**Log entry: minimum direct gaps of crystals that contain tin**

Table of minimum direct gaps for 16 crystals that contain tin. The calculations were done in Quantum ESPRESSO with PBE. Structures come from an earlier relaxation with PBEsol. The mean atomic mass is not a calculated result. It follows directly from the formula.

\begin{tabular}{lrrr}
\hline
crystal & structure & minimum direct gap (eV) & mean atomic mass (u) \\
\hline
ZrNiSn & half-Heusler & 0.879 & 89.54 \\
Zr2AuIrSn2 & R3m & 1.443 & 134.84 \\
TiSn3O8 & Cmmm & 2.085 & 44.33 \\
Si2SnO6 & C222 & 3.387 & 30.10 \\
ZnSnO3 & R3c & 1.314 & 46.42 \\
SnO2 & P6\_222 & 2.016 & 50.24 \\
Mg2SiSnN4 & I-4 & 2.499 & 31.43 \\
CdSnO3 & R-3 & 1.274 & 55.82 \\
CaMoSnO6 & P312 & 2.242 & 38.97 \\
BaZr2SnO6 & P4/mmm & 3.159 & 53.45 \\
ZnAg2SnS4 & I-42m & 0.230 & 66.01 \\
KLuSn2O6 & P4/mmm & 2.198 & 54.75 \\
SnS2 & I4/m & 0.302 & 60.94 \\
GeSn3O8 & P3 & 2.303 & 46.40 \\
LaTiAlSnO6 & F-43m & 2.147 & 42.85 \\
Li8SnO6 & R-3 & 4.154 & 18.01 \\
\hline
\end{tabular}

On the whole, crystals with a higher mean atomic mass have a smaller minimum direct gap, though not every pair follows this. Not every pair follows it. For BaZr2SnO6 the mean atomic mass is 53.45 u and for LaTiAlSnO6 it is 42.85 u, but the minimum direct gap of BaZr2SnO6 (3.159 eV) is larger than that of LaTiAlSnO6 (2.147 eV). Li8SnO6 comes out with the largest minimum direct gap, 4.154 eV. The smallest minimum direct gap belongs to ZnAg2SnS4, at 0.230 eV.